**Crystals of space group P4/mmm that contain oxygen: mean nearest-neighbour distance, density and density of states near the Fermi level**

Calculations with LDA in CP2K 2026.2 gave the mean nearest-neighbour distance, density and density of states near the Fermi level listed here for 8 crystals of space group P4/mmm that contain oxygen.

| crystal | mean nearest-neighbour distance (Å) | density (g/cm³) | DOS within 0.2 eV of the Fermi level (states/eV per atom) |
|---|---|---|---|
| CuScO2 | 2.0068 | 5.9 | 0.28 |
| Ca2Ti2O5 | 2.0606 | 4.1 | 0.35 |
| CrMoO6 | 1.8160 | 4.1 | 0.49 |
| ZnCdO2 | 2.0871 | 7.5 | 0.08 |
| Mg2ZnHgO4 | 2.2216 | 7.2 | 0.10 |
| Mg2ZnCuO4 | 2.0947 | 5.4 | 0.17 |
| Mg2ZnGeO4 | 2.1763 | 5.0 | 0.07 |
| Ca2Ni2O5 | 1.9729 | 4.8 | 0.65 |

Crystals with a larger mean nearest-neighbour distance mostly have a lower density of states near the Fermi level. Compare Ca2Ti2O5 and CuScO2: the mean nearest-neighbour distance is 2.0606 Å for Ca2Ti2O5 and 2.0068 Å for CuScO2, while the density of states near the Fermi level is 0.35 states/eV per atom and 0.28 states/eV per atom. So the crystal with the larger mean nearest-neighbour distance here has the higher density of states near the Fermi level. The mean nearest-neighbour distance is largest for Mg2ZnHgO4 (2.2216 Å) and smallest for CrMoO6 (1.8160 Å).